This table holds calculated ionisation energy and electron affinity for 12 films that contain germanium. The method is HSE06, and the program is VASP. The crystal structures were relaxed beforehand with PBE, a different method from the one used here.

\begin{tabular}{lrrrr}
\hline
crystal & crystal structure & film & ionisation energy (eV) & electron affinity (eV) \\
\hline
SiGe2C3(010) & Cm & 6.4 Å & 5.01 & 4.3 \\
GeSnN2(010) & Ima2 & 3.9 Å & 5.44 & 3.7 \\
GeSn4Te4Se(11-20) & R3m & 8.8 Å & 4.88 & 3.9 \\
SiGeO4(100) & P2\_1 & 13.2 Å & 7.82 & 5.1 \\
Ge2N2O(010) & Cmc2\_1 & 8.8 Å & 7.43 & 4.5 \\
CdGe2Te3(11-20) & – & 13 Å, Cd at the surface & 5.02 & 4.1 \\
GeTe(11-20) & R3m & 8.4 Å & 5.07 & 3.9 \\
Sc2GeTe2Se2(100) & Imm2 & 8.5 Å & 4.89 & 3.8 \\
SiGe(110) & zinc blende & 4.0 Å, H-capped & 5.47 & 2.6 \\
SiGeSn2(110) & Imm2 & 12.4 Å, H-capped & 4.97 & 3.8 \\
Sc2GeTe4(100) & I-4m2 & 8.9 Å & 5.07 & 3.9 \\
Si3Ge(001) & Cmcm & 7.8 Å, H-capped & 5.12 & 3.2 \\
\hline
\end{tabular}

Between the ionisation energy and the electron affinity there is no clear pattern here.